Crystals that contain oxygen and their effective electron mass and band gap

For this table we took 8 crystals that contain oxygen and ran rVV10 calculations in VASP to get their effective electron mass and band gap. Before any of this, the crystal structures had been relaxed with PBE. The mean atomic mass was simply worked out from each formula and was not part of the calculated results.

```
crystal	structure	electron mass (mₑ)	mean atomic mass (u)	band gap (eV)
ZrCdB2O6	R-3	0.638	32.12	3.7
SiGe2SnO8	Pm	0.232	35.00	1.4
CaHfO3	cubic perovskite	0.384	53.31	3.6
SiGe3O8	P2/m	0.265	31.16	1.8
SiGeSn2O8	P2/m	0.209	38.84	1.1
ZrTiSn2O6	Pmm2	0.335	47.25	1.6
Sr4Sb2O	I4/mmm	0.215	87.14	0.9
SiSn3O8	P2/m	0.202	42.68	1.1
```

- Looking down the band gap column, ZrCdB2O6 came out on top with 3.7 eV, while Sr4Sb2O was at the other end with 0.9 eV.
- On the whole, effective electron mass and band gap moved together here. Where the effective electron mass was larger, the band gap was mostly larger.
- One exception was Sr4Sb2O against SiSn3O8. Sr4Sb2O had the larger effective electron mass (0.215 mₑ against 0.202 mₑ), yet its band gap was smaller, 0.9 eV against 1.1 eV.
- We grouped together the 4 crystals that contain tin. Their band gap averaged 1.3 eV, while the other crystals averaged 2.5 eV.